**Calculated mean nearest-neighbour distance and Poisson's ratio of crystals of space group P3m1**

For 9 crystals of space group P3m1, the mean nearest-neighbour distance and Poisson's ratio were calculated with SevenNet-l3i5+D3(BJ), using SevenNet. The results are given in the following table.

```
crystal,mean nearest-neighbour distance (Å),Poisson's ratio
Ga4TeSe3,2.490,0.32
ZnPb2I6,3.113,0.39
AlIn2N3,2.027,0.32
ZnCd3Te2Se2,2.656,0.38
LaAgTeO,2.439,0.42
Al4As3P,2.410,0.32
TiSnSe2S2,2.550,0.30
LaAgSeO,2.456,0.42
GaInSb2,2.703,0.35
```

Of the crystals in the table, ZnPb2I6 had the largest mean nearest-neighbour distance, at 3.113 Å, and AlIn2N3 the smallest, at 2.027 Å. Within this set of crystals, the mean nearest-neighbour distance and the Poisson's ratio showed no clear connection. With values of mean nearest-neighbour distance of 2.490 Å and 2.456 Å, Ga4TeSe3 and LaAgSeO were almost alike in this respect, yet their Poisson's ratio was clearly different: 0.32 for Ga4TeSe3 and 0.42 for LaAgSeO.